The table lists mean nearest-neighbour distance and surface energy for 12 films that contain zinc, calculated with SevenNet-0 in SevenNet.

| crystal | crystal structure | film | mean nearest-neighbour distance (Å) | surface energy (J/m²) |
|---|---|---|---|---|
| ZnSb(010) | Pbca | 7.8 Å | 2.6002 | 0.2 |
| Zn2SeS(010) | Pmc2_1 | 6.8 Å | 2.3648 | 0.3 |
| CaZn2Sb2(10-11) | P-3m1 | 3.5 Å | 2.7767 | 0.3 |
| Zn2Cd2SeS3(11-20) | R3m | 8.0 Å | 2.3996 | 0.3 |
| MgZnSeS(11-20) | P3m1 | 6.0 Å | 2.3833 | 0.5 |
| ZnO(001) | rock salt | 8.5 Å | 2.1443 | 0.6 |
| ZnSnO3(001) | C2/m | 5.9 Å | 1.9592 | 0.6 |
| ZnSiP2(110) | I-42d | 9.6 Å | 2.2604 | 0.6 |
| Zn2SiO4(110) | I-42d | 5.0 Å | 1.7214 | 0.7 |
| ZnWO4(001) | P2/c | 7.5 Å | 1.9002 | 1.0 |
| MgZn3O4(100) | Imm2 | 5.2 Å | 1.9550 | 1.0 |
| MgZnO2(100) | Pmmn | 7.5 Å | 2.0655 | 1.8 |

Where the surface energy is higher, the mean nearest-neighbour distance is usually smaller. An exception: MgZnO2(100) has the higher surface energy (1.8 J/m² against 0.7 J/m² for Zn2SiO4(110)) but a larger mean nearest-neighbour distance (2.0655 Å against 1.7214 Å). With 2.7767 Å, CaZn2Sb2(10-11) tops the table in mean nearest-neighbour distance. At the bottom is Zn2SiO4(110), with 1.7214 Å.